For 17 crystals of three elements we list here the band gaps, which were obtained from calculations with G0W0@PBE, carried out in VASP. All structures had first been relaxed with PBEsol, and the present calculations were carried out on these relaxed structures. The mean atomic mass in the table is not a result of the calculations but follows directly from the chemical formula.

\begin{tabular}{lrrr}
\hline
crystal & structure & mean atomic mass (u) & band gap (eV) \\
\hline
ScNbO4 & P2\_1 & 34 & 4.016 \\
AgHF2 & R-3m & 37 & 4.551 \\
GaAlSb2 & R3m & 85 & 0.940 \\
Cd2TeS & P-4m2 & 96 & 1.091 \\
Al5GaN6 & P31m & 24 & 5.327 \\
CsSbF6 & R-3 & 46 & 9.569 \\
CaBe2Sb2 & P-3m1 & 60 & 0.895 \\
HfGeO4 & Pmmn & 53 & 2.484 \\
SrTiN2 & P4/nmm & 41 & 1.885 \\
MgZnTe2 & P-4m2 & 86 & 2.618 \\
MgGeO3 & R32 & 29 & 5.262 \\
LiBeSb & P6\_3mc & 46 & 1.219 \\
TiSnO4 & F-43m & 38 & 6.157 \\
YScO3 & R32 & 36 & 6.408 \\
MgSiO3 & R-3 & 20 & 8.816 \\
InTlS2 & R-3m & 96 & 0.996 \\
MgZnTe2 & P3m1 & 86 & 2.334 \\
\hline
\end{tabular}

Of the crystals listed, CsSbF6 has the largest band gap, 9.569 eV, and CaBe2Sb2 the smallest, at 0.895 eV. Comparing the mean atomic mass with the band gap, one finds that a higher mean atomic mass goes with a smaller band gap in most of the table. The tendency does not hold everywhere. Compared with ScNbO4, CsSbF6 has the higher mean atomic mass (46 u against 34 u) but a band gap that is larger, 9.569 eV against 4.016 eV.